## A table of point defects in crystals that contain antimony with their change in volume per atom and distance to the site's neighbours

We calculated the change in volume per atom and distance to the site's neighbours for 20 point defects in crystals that contain antimony with PBE in VASP 6.6.1. The results are given in the table.

```
crystal,crystal structure,defect,change in volume (%),mean distance to neighbours (Å)
AlGa3Sb4,P-43m,12.5% Ge,-2.78,2.508
GaIn2Sb2As,P3m1,"Zn-doped, cell of 24 atoms",-2.33,2.592
In6Sb5As,P-4m2,"Zn-doped, cell of 24 atoms",-1.92,2.689
AlB4Sb5,R3m,"Se-doped, cell of 30 atoms",-0.86,2.276
GaAlSb2,P3m1,25% Zn,-0.84,2.646
In4Sb3As,P-43m,"Si-doped, cell of 32 atoms",-0.53,2.639
AlIn2SbP2,I-4m2,"Ge-doped, cell of 30 atoms",-0.32,2.580
GaSb,zinc blende,12.5% Se,-0.26,2.668
AlGa3In2Sb6,Cm,"Se-doped, cell of 24 atoms",-0.19,2.731
B2SbAs,P-4m2,10% Ge,-0.04,2.138
RuSb2,Pnnm,12.5% Sn,0.46,2.918
AlIn2Sb3,I-4m2,"Ge-doped, cell of 30 atoms",0.65,2.773
PtSb,NiAs type,"Au-doped, cell of 32 atoms",0.78,2.856
SrZn2Sb2,P-3m1,"Mg-doped, cell of 30 atoms",0.79,2.839
AlInSbAs,Pmm2,12.5% Cd,1.05,2.745
Ga3Sb2As,P3m1,"Cd-doped, cell of 24 atoms",1.15,2.730
AlGa2Sb3,Cm,"Ge-doped, cell of 24 atoms",1.20,2.747
CuSbS2,Pnma,"Pb-doped, cell of 32 atoms",1.34,2.782
Al2Ga3Sb3As2,R3m,16.7% Ge,1.35,2.707
PtSb2,Pa-3,12.5% Bi,1.66,2.822
```

The table showed a tendency for the change in volume per atom to be larger in crystals whose distance to the site's neighbours was larger. One exception was RuSb2 with 12.5% Sn. Its distance to the site's neighbours of 2.918 Å was larger than the 2.707 Å of Al2Ga3Sb3As2 with 16.7% Ge, but its change in volume per atom of 0.46 % was smaller than the 1.35 % of Al2Ga3Sb3As2 with 16.7% Ge. Likewise, Zn-doped In6Sb5As did not follow the pattern. Its distance to the site's neighbours was 2.689 Å, larger than the 2.138 Å of B2SbAs with 10% Ge, while its change in volume per atom was −1.92 % and thus smaller than the −0.04 % found for B2SbAs with 10% Ge.